Below are SevenNet-0 values of density and elastic constant C11 for 11 crystals of space group P6_3/mmc, obtained with SevenNet 0.13.0.

```
crystal   density (g/cm³)  C11 (GPa)
InCuSe2              5.13         39
Cu2AuSn3             9.12         93
InCuO2               6.15        163
In3Co                6.92         38
Ti3Al3C5             3.97        376
BaZrTe3              5.90         55
GaInSe3              5.42         70
AlAuSe2              6.60         69
V2Mo                 7.72        242
ScTlS2               5.55         66
CaAuAs               7.48        105
```

Elastic constant C11 and density show no clear relation in this table. Crystals that contain gold (3 in total) average 7.73 g/cm³ in density, the others 5.84 g/cm³. The density ranges from 3.97 g/cm³ for Ti3Al3C5 to 9.12 g/cm³ for Cu2AuSn3.